The volume per atom and density given here for 6 crystals of space group Imm2 are computed values. They come from PBE calculations carried out with VASP. The mean atomic mass in the table comes from the formula alone. No calculation was needed for it.

```
crystal  mean atomic mass (u)  volume per atom (Å³)  density (g/cm³)
GaAs                    72.32                 19.37             6.20
AlAs                    50.95                 23.64             3.58
Ga3P2N                  47.52                 17.43             4.53
BAs                     42.87                 13.98             5.09
HS                      16.53                 14.22             1.93
B                       10.81                  9.03             1.99
```

Of all crystals listed, AlAs has the largest volume per atom (23.64 Å³). B has the smallest volume per atom (9.03 Å³). In this table, mean atomic mass and volume per atom mostly rise together. A few crystals may depart from this. Compare GaAs with AlAs. The mean atomic mass is 72.32 u for GaAs and 50.95 u for AlAs. The volume per atom, however, is 19.37 Å³ for GaAs and 23.64 Å³ for AlAs, so that of GaAs is smaller. The 3 crystals that contain arsenic have a mean volume per atom of 19.00 Å³. For the others, the mean is 13.56 Å³.